Calculated volume per atom, density and formation energy of crystals of space group P3m1 that contain arsenic

Using PBEsol in Quantum ESPRESSO, I worked out the volume per atom, density and formation energy for 12 crystals of space group P3m1 that contain arsenic, and these calculated values make up the table below. Unlike the other columns, the mean atomic mass comes straight from the formula rather than from the calculations.

```
crystal      volume per atom (Å³)  density (g/cm³)  formation energy (eV/atom)  mean atomic mass (u)
In3SbAs2                     30.3            5.633                     −0.1351                102.68
GaIn3As2P2                   25.4            5.118                     −0.2101                 78.25
AlB3As2N2                    11.0            4.495                     −0.2432                 29.66
Nb2Mo2As3C                   14.8            8.604                     −0.3307                 76.81
In3Sb2As                     32.4            5.665                     −0.0980                110.48
Al3AsPN                      17.6            3.167                     −0.4941                 33.47
AlGa2InAs4                   24.1            5.003                     −0.2823                 72.62
Mn3Cu3Sb2As                  17.1            7.284                      0.1561                 74.88
Mg2AsI                       26.4            3.941                     −0.8199                 62.61
AlIn2Sb2As                   30.6            5.208                     −0.1294                 95.84
ScAl2Ga3As6                  23.6            4.444                     −0.4079                 63.14
Ga5InAs5N                    21.6            5.451                     −0.1266                 71.00
```

The volume per atom ranges from 11.0 Å³ for AlB3As2N2 up to 32.4 Å³ for In3Sb2As. In most cases a higher mean atomic mass goes with a larger volume per atom.

Nb2Mo2As3C and Mg2AsI are a case where the tendency fails, since Nb2Mo2As3C has the higher mean atomic mass (76.81 u compared with 62.61 u) but a volume per atom that is smaller (14.8 Å³ compared with 26.4 Å³). Taking the 6 crystals that contain indium on their own gives a mean volume per atom of 27.4 Å³, while the rest of the table averages 18.4 Å³. GaIn3As2P2 (mean atomic mass 78.25 u) and Nb2Mo2As3C (mean atomic mass 76.81 u) are nearly identical in mean atomic mass but not in volume per atom, which is 25.4 Å³ and 14.8 Å³ respectively. Calculations of this kind do not show whether all of these crystals can actually be made, and some of them exist only on paper.